**Calculated density and mean nearest-neighbour distance of crystals of space group Cmc2_1 that contain nitrogen**

The density and mean nearest-neighbour distance in this table belong to 13 crystals of space group Cmc2_1 that contain nitrogen and result from calculations with MACE-MPA-0 in MACE 0.3.16.

| crystal | density (g/cm³) | mean nearest-neighbour distance (Å) |
|---|---|---|
| In3As2N | 5.875 | 2.36 |
| In3AsN2 | 6.371 | 2.27 |
| Zr3N2O3 | 4.903 | 2.10 |
| CrMo2N3 | 8.361 | 2.09 |
| Hf3N2O3 | 8.942 | 2.07 |
| Al3AsN2 | 3.701 | 2.01 |
| TaZn2N3 | 7.574 | 1.97 |
| Ti3N2O3 | 3.844 | 1.93 |
| AlGa2N3 | 5.079 | 1.92 |
| Ge3N2O3 | 5.400 | 1.88 |
| Si3N2O3 | 3.534 | 1.75 |
| B3PN2 | 3.101 | 1.69 |
| Si2N2O | 2.728 | 1.68 |

The mean nearest-neighbour distance is largest for In3As2N, at 2.36 Å, and smallest for Si2N2O, at 1.68 Å. You can see a tendency for the mean nearest-neighbour distance to be larger where the density is higher. The tendency breaks for Hf3N2O3 and In3As2N. With 8.942 g/cm³ against 5.875 g/cm³, the density of Hf3N2O3 is higher, yet its mean nearest-neighbour distance (2.07 Å) is smaller than that of In3As2N (2.36 Å). The series Ti3N2O3 1.93 Å, Zr3N2O3 2.10 Å, Hf3N2O3 2.07 Å replaces one element by the next one down its group. The mean nearest-neighbour distance does not move in one direction throughout.